**The refractive index, volume per atom and static permittivity of crystals that contain magnesium**

I ran r2SCAN calculations in the unnamed code for 12 crystals that contain magnesium, and the table below gives the refractive index, volume per atom and static permittivity that came out of them. I included the mean atomic mass, though it comes from the formula alone and not from the calculations.

```
crystal        structure  long-wavelength refractive index  volume per atom (Å³)  static relative permittivity  mean atomic mass (u)
MgS            NiAs type                               2.2                17.688                            13                 28.18
Mg2GaAgSe4         I-42m                               2.4                25.586                             8                 67.76
Mg3SeS2             Cmcm                               2.3                18.639                            14                 36.00
Mg2Ge2AsP3            C2                               3.0                22.670                            11                 45.21
MgAs2O6             C2/m                               1.8                12.316                            20                 30.02
MgZnTeSe              Cc                               2.4                27.631                             9                 74.06
MgSn2Br6           P-31m                               2.2                31.577                            23                 82.35
Ca2MgTe3              Cc                               2.1                40.518                             7                 81.21
MgTiO3               R3c                               2.2                10.192                            22                 24.03
CaLiMg3B3N6         R-3m                               2.1                10.617                            40                 16.89
NaMgAs            P4/nmm                               2.6                22.881                            16                 40.74
MgSe         zinc blende                               2.1                26.291                             7                 51.64
```

The volume per atom follows the mean atomic mass fairly well, in the sense that crystals whose mean atomic mass is higher mostly have a larger volume per atom too. Not every pair fits, though. Mg2GaAgSe4 has a mean atomic mass of 67.76 u and MgSe one of 51.64 u, so Mg2GaAgSe4 is the one with the higher mean atomic mass, and still its volume per atom of 25.586 Å³ is smaller than the 26.291 Å³ of MgSe. The volume per atom ranges from 10.192 Å³ for MgTiO3 up to 40.518 Å³ for Ca2MgTe3.